A comparison of crystals of space group P-3m1 by volume per atom and density

My calculations with MEAM in LAMMPS gave the volume per atom and density of the 7 crystals of space group P-3m1 shown in the table. Unlike the other columns, the mean atomic mass comes from the formula and not from the calculations.

| crystal | volume per atom (Å³) | mean atomic mass (u) | density (g/cm³) |
|---|---|---|---|
| Cu2Pt | 13.25 | 107.39 | 13.460 |
| NiPd5 | 14.22 | 98.47 | 11.498 |
| NiPd | 13.12 | 82.56 | 10.450 |
| Co6Pd | 11.70 | 65.72 | 9.324 |
| Co3Cu2 | 11.37 | 60.78 | 8.880 |
| Co2Cu | 11.39 | 60.47 | 8.815 |
| FeCo2 | 11.37 | 57.90 | 8.459 |

I found the highest density for Cu2Pt, at 13.460 g/cm³, while the lowest belongs to FeCo2, at 8.459 g/cm³. I ranked the crystals once by density and once by mean atomic mass, and the two lists were identical. Averaged over the 4 crystals that contain cobalt, the density is 8.870 g/cm³. For the remaining crystals the average is 11.803 g/cm³.